# Computed estimated Vickers hardness and bulk modulus of crystals of space group Pmm2

The table lists the estimated Vickers hardness and bulk modulus of 9 crystals of space group Pmm2, calculated with PBE in VASP.

| crystal | estimated Vickers hardness (GPa) | bulk modulus (GPa) |
|---|---|---|
| AlGaIn2Sb4 | 3.4 | 41 |
| Al3InSb2AsP | 4.7 | 56 |
| Al3InSb4 | 4.0 | 46 |
| AlGaIn2P4 | 5.8 | 69 |
| Al3BSb2As2 | 5.5 | 65 |
| GaIn3Sb3P | 3.3 | 42 |
| Al5GaAs3P3 | 6.6 | 74 |
| Al3InAs3P | 5.6 | 66 |
| Al3InSbAsP2 | 5.4 | 63 |

A higher bulk modulus tends to go with a higher estimated Vickers hardness. Compare GaIn3Sb3P with AlGaIn2Sb4: GaIn3Sb3P has the higher bulk modulus (42 GPa versus 41 GPa) but the lower estimated Vickers hardness (3.3 GPa versus 3.4 GPa). Al5GaAs3P3 has the highest bulk modulus in the table, 74 GPa, and AlGaIn2Sb4 the lowest, 41 GPa. Calculations of this kind do not show whether all of these crystals can be made, and some of them exist only on paper.